Table of ionisation energy and band gap for films that contain oxygen

The table lists the ionisation energy and band gap of 6 films that contain oxygen, calculated with B3LYP in the unnamed code. The geometries used here come from relaxations with PBE.

<table>
<tr><th>crystal</th><th>crystal structure</th><th>film</th><th>ionisation energy (eV)</th><th>band gap (eV)</th></tr>
<tr><td>HfTiO4(100)</td><td>C2/m</td><td>6.1 Å</td><td>6.7</td><td>3.76</td></tr>
<tr><td>TaAlN2O(010)</td><td>Cc</td><td>12.2 Å</td><td>6.0</td><td>2.67</td></tr>
<tr><td>CO2(001)</td><td>P4_12_12</td><td>12.7 Å</td><td>10.7</td><td>7.94</td></tr>
<tr><td>Zr3HfO8(010)</td><td>Immm</td><td>10.4 Å</td><td>8.2</td><td>4.39</td></tr>
<tr><td>V2Cd2O7(110)</td><td>C2/m</td><td>11.1 Å</td><td>8.4</td><td>4.40</td></tr>
<tr><td>TiO2(001)</td><td>Pnma</td><td>18.1 Å</td><td>7.7</td><td>4.26</td></tr>
</table>

Of all the entries, CO2(001) has the largest band gap, at 7.94 eV. The smallest is that of TaAlN2O(010), at 2.67 eV. Ranking the crystals by ionisation energy gives precisely the ranking by band gap.